**Point defects in crystals that contain silicon: outward shift of the neighbours, maximum shift of a host atom and defect formation energy**

Below are the outward shift of the neighbours, maximum shift of a host atom and defect formation energy of 10 point defects in crystals that contain silicon. All values were calculated with SevenNet-l3i5 using SevenNet 0.13.0.

| crystal | crystal structure | defect | mean outward shift of neighbours (Å) | max. shift of a host atom (Å) | defect formation energy (eV) |
|---|---|---|---|---|---|
| Zr3Si3N8 | R3 | N vacancy (next to 1 Si), cell of 27 atoms | -0.101 | 0.77 | 3.3 |
| SiGe3 | P-6m2 | Ge vacancy (site 3 of 3), cell of 31 atoms | -0.368 | 0.42 | 1.4 |
| SiO2 | Ima2 | O vacancy (site 3 of 3), cell of 35 atoms | -0.340 | 0.35 | 5.5 |
| TaSiC2 | P3m1 | C-on-Si antisite, cell of 36 atoms | -0.318 | 0.32 | 4.0 |
| Si | I4_1/amd | Si vacancy, −0.8% biaxial strain in the (001) plane, cell of 31 atoms | -0.272 | 0.27 | 2.1 |
| FeNiSi4 | R-3m | Si vacancy (4-fold site), cell of 23 atoms | 0.026 | 0.18 | 1.7 |
| Co2SiGe | P2_1 | Co vacancy (next to 6 Co, 3 Ge and 4 Si), cell of 31 atoms | -0.035 | 0.15 | 1.0 |
| Mg2TiSiO6 | R3 | Mg-on-Ti antisite, cell of 40 atoms | 0.077 | 0.12 | 5.5 |
| Pt2MoSi3 | Pmc2_1 | Mo vacancy, cell of 23 atoms | -0.040 | 0.09 | 1.6 |
| CoNi3Si8 | Pm-3m | Co-on-Ni antisite, cell of 24 atoms | -0.030 | 0.03 | -0.6 |

Of all entries, the N vacancy in Zr3Si3N8 has the largest maximum shift of a host atom, at 0.77 Å, and the Co-on-Ni antisite in CoNi3Si8 the smallest, at 0.03 Å. The table shows a tendency for a larger outward shift of the neighbours to go along with a smaller maximum shift of a host atom. Compared with the Mo vacancy in Pt2MoSi3, the Si vacancy in FeNiSi4 has the larger outward shift of the neighbours (0.026 Å against -0.040 Å), yet its maximum shift of a host atom, at 0.18 Å against 0.09 Å, is larger.